# Computed values for crystals with the antifluorite structure: minimum optical phonon frequency, band gap, maximum zone-centre phonon frequency without LO shift and lattice parameter a

This table gives calculated values of the minimum optical phonon frequency, band gap, maximum zone-centre phonon frequency without LO shift and lattice parameter a for 7 crystals with the antifluorite structure. The calculations were carried out with optB88-vdW in SIESTA 5.4.2.

\begin{tabular}{lrrrr}
\hline
crystal & min. optical phonon at Γ (cm⁻¹) & band gap (eV) & max. phonon at Γ, no LO shift (cm⁻¹) & a (Å) \\
\hline
Ti2Co & 229 & 0.00 & 267.0 & 5.777 \\
Na2Te & 141 & 2.17 & 172.8 & 7.286 \\
Al2Au & 208 & 0.00 & 246.0 & 6.116 \\
V2Co & 217 & 0.00 & 256.4 & 5.540 \\
Li2Te & 260 & 3.09 & 323.3 & 6.562 \\
Mg2Sn & 177 & 0.00 & 224.4 & 6.807 \\
K2Te & 107 & 2.12 & 111.9 & 8.124 \\
\hline
\end{tabular}

The highest maximum zone-centre phonon frequency without LO shift in the table belongs to Li2Te (323.3 cm⁻¹), while K2Te has the lowest (111.9 cm⁻¹). Without a single exception, the sequence of crystals arranged by minimum optical phonon frequency is also their sequence by maximum zone-centre phonon frequency without LO shift. The series Li2Te 323.3 cm⁻¹, Na2Te 172.8 cm⁻¹, K2Te 111.9 cm⁻¹ differs only in one element, taken from successive rows of the same group, and its maximum zone-centre phonon frequency without LO shift decreases throughout.